### Defect formation energy and outward shift of the neighbours of point defects in crystals that contain tin from calculation

Below are 12 point defects in crystals that contain tin. Their defect formation energy and outward shift of the neighbours come from SevenNet-0 calculations carried out in SevenNet 0.13.0.

| crystal | crystal structure | defect | defect formation energy (eV) | mean outward shift of neighbours (Å) |
|---|---|---|---|---|
| Si4GeSnC4 | I-4 | Si-on-Sn antisite, cell of 40 atoms | -1.1 | -0.205 |
| SiGeSn2 | R3m | Sn vacancy (next to 1 Si and 3 Sn), cell of 27 atoms | 0.0 | -0.344 |
| GeSn5N8 | F-43m | Ge-on-Sn antisite (4-fold site), cell of 28 atoms | 0.0 | -0.129 |
| SiGe3Sn2 | P3m1 | Sn-on-Si antisite, cell of 24 atoms | 0.0 | 0.187 |
| CuPd2Sn | P4/mmm | Sn-on-Cu antisite, cell of 32 atoms | 0.1 | 0.067 |
| Si3Ge3Sn2 | Pm | Sn-on-Si antisite (next to 1 Ge and 3 Sn), cell of 32 atoms | 0.2 | 0.203 |
| Si2Sn3 | R-3m | Sn vacancy (site 3 of 3), cell of 29 atoms | 0.7 | -0.483 |
| Si3Ge3SnC | R3m | Ge vacancy, cell of 31 atoms | 0.7 | -0.252 |
| SiGe7Sn2 | Cm | Sn vacancy (next to 3 Ge and 1 Si), cell of 29 atoms | 1.3 | -0.409 |
| CuPtSn2 | P-6m2 | Sn vacancy (next to 6 Pt), cell of 31 atoms | 2.1 | 0.092 |
| Si3GeSn2N8 | Pm | Ge-on-Si antisite (site 2 of 3), cell of 28 atoms | 2.1 | 0.090 |
| MgSnP2 | I-42d | Mg vacancy, cell of 31 atoms | 3.1 | -0.327 |

No clear link between outward shift of the neighbours and defect formation energy can be seen in these values. Averaged over the 8 crystals that contain germanium, the defect formation energy is 0.4 eV. For the remaining crystals the mean is 1.5 eV.

Defect energies are given for neutral defects, with atoms exchanged with the pure elements.